Mean nearest-neighbour distance, minimum direct gap, electron affinity and ionisation energy of films with (010) faces that contain oxygen

The table below lists the mean nearest-neighbour distance, minimum direct gap, electron affinity and ionisation energy of 11 films with (010) faces that contain oxygen, as calculated with r2SCAN in VASP.

```
crystal       crystal structure    film  mean nearest-neighbour distance (Å)  minimum direct gap (eV)  electron affinity (eV)  ionisation energy (eV)
YScO3(010)               P2_1/m   3.7 Å                               2.0542                     4.18                     1.4                    5.49
MgCd3O4(010)               Amm2  12.9 Å                               2.0571                     0.81                     4.8                    5.58
PbSO3(010)               P2_1/m   8.0 Å                               1.7279                     2.98                     3.3                    6.21
MgZn2O3(010)               Imm2  14.5 Å                               1.9377                     2.14                     4.2                    6.30
Zn2SnO4(010)               Pbam  14.6 Å                               1.9433                     1.94                     4.4                    6.38
Au2O3(010)                 Fdd2  12.8 Å                               1.9775                     0.49                     6.3                    6.71
NbAlO4(010)            P2_12_12   4.9 Å                               1.8318                     2.97                     3.8                    6.79
HfTiO4(010)            P2_12_12   5.1 Å                               1.8609                     3.36                     3.7                    7.01
TiGeO4(010)                Cmmm   9.8 Å                               1.8809                     1.17                     6.6                    7.78
SiGeO4(010)                Cmmm   9.2 Å                               1.7945                     2.73                     5.2                    7.87
SiO2(010)                    Cc   4.4 Å                               1.6259                     6.34                     2.4                    8.71
```

Crystals with a higher ionisation energy tend, on the whole, to have a smaller mean nearest-neighbour distance. TiGeO4(010) and PbSO3(010) illustrate that the relation is not strict: TiGeO4(010) has the higher ionisation energy of the two (7.78 eV against 6.21 eV), yet the larger mean nearest-neighbour distance (1.8809 Å against 1.7279 Å). At the upper end of the mean nearest-neighbour distance values stands MgCd3O4(010), with 2.0571 Å. At the lower end stands SiO2(010), with 1.6259 Å.